Mean nearest-neighbour distance and surface energy in a set of films that contain zirconium

The 19 films that contain zirconium in the table below are compared by their mean nearest-neighbour distance and surface energy, which were computed with MACE at the MACE-MPA-0 level.

```
crystal           crystal structure    film  mean nearest-neighbour distance (Å)  surface energy (J/m²)
ZrOs2(10-10)               P6_3/mmc  13.4 Å                                 2.67                    2.4
LiZrSiAs(100)                P4/nmm   7.3 Å                                 2.55                    1.4
ZrWTe8(110)                    P422   9.1 Å                                 2.84                    0.1
ZrMoN2(11-20)                 P-6m2   7.5 Å                                 2.13                    1.3
ZrHfCO(11-20)                   R3m   8.1 Å                                 2.19                    2.1
BaLa2ZrO6(001)               P2_1/c   6.0 Å                                 2.15                    0.7
ZrHfO4(110)                  I4_1/a   7.1 Å                                 2.03                    0.9
ZrTe(11-20)               NiAs type   5.5 Å                                 2.85                    0.8
ZrO2(110)                  I4_1/amd   7.1 Å                                 2.03                    1.4
ZrAs(11-20)                P6_3/mmc   9.5 Å                                 2.65                    1.3
ZrMo2N3(010)                 Cmc2_1  15.0 Å                                 2.17                    1.5
ZrMnInAu(110)                  P4mm   9.8 Å                                 2.78                    0.9
Zr2Hf2CN3(11-20)              P-3m1   6.3 Å                                 2.17                    2.4
Zr2Ni(101)                   I4/mcm   4.1 Å                                 2.55                    1.7
ZrTiN2O(010)                     Cc   8.1 Å                                 1.97                    1.2
Zr2Au(101)                   I4/mmm   9.4 Å                                 2.96                    1.7
ZrC(001)                  rock salt   9.3 Å                                 2.31                    2.1
Zr2HfN3(10-10)                P-3m1   8.3 Å                                 2.16                    2.3
ZrHf2C3(001)                   Immm  14.6 Å                                 2.27                    3.3
```

The two ends of the range of surface energy are ZrHf2C3(001), with the highest surface energy of 3.3 J/m², and ZrWTe8(110), with the lowest surface energy of 0.1 J/m². There is no clear link between the surface energy and the mean nearest-neighbour distance in the data collected here. Among the 4 crystals that contain carbon, the surface energy averages 2.5 J/m², whereas the other crystals average 1.3 J/m².